# Calculated Young's modulus and maximum zone-centre phonon frequency without LO shift of crystals that contain tin

For 11 crystals that contain tin, we calculated the Young's modulus and maximum zone-centre phonon frequency without LO shift with PET-MAD-S 1.6, using UPET 0.3.1. The results are collected in the table below. The column with the mean atomic mass needs no calculation, since the formula fixes it.

| crystal | mean atomic mass (u) | Young's modulus (GPa) | max. phonon at Γ, no LO shift (cm⁻¹) |
|---|---|---|---|
| Ag2SnTe2Se (Cmc2_1) | 111.4 | 27.89 | 191 |
| SiSn2Pb5 (P3m1) | 162.7 | 36.77 | 296 |
| AuPdSn6Bi2 (P2) | 143.4 | 42.33 | 138 |
| Ge3SnPb4 (R3m) | 145.7 | 43.64 | 206 |
| MgSnTeC (R3m) | 70.7 | 54.55 | 631 |
| Cu2Ag3PdSn2 (Pm) | 99.3 | 63.17 | 180 |
| Sn4Se3S5 (Cm) | 72.7 | 64.95 | 313 |
| Si5Sn7 (C2) | 80.9 | 75.05 | 423 |
| Si6Ge3Sn7 (Pm) | 76.1 | 75.49 | 443 |
| Si4GeSn3 (R3m) | 67.6 | 79.42 | 457 |
| Si7Sn5 (Cm) | 65.8 | 88.94 | 465 |

At the top of the range in Young's modulus sits Si7Sn5 with 88.94 GPa, and at the bottom Ag2SnTe2Se with 27.89 GPa. As a rule, the Young's modulus tends to be lower where the mean atomic mass is higher. Against the tendency, the Young's modulus of Si5Sn7 is higher than that of MgSnTeC (75.05 GPa against 54.55 GPa), even though Si5Sn7 has the higher mean atomic mass (80.9 u against 70.7 u). The 5 crystals that contain silicon have a mean Young's modulus of 71.13 GPa, the others one of 49.42 GPa.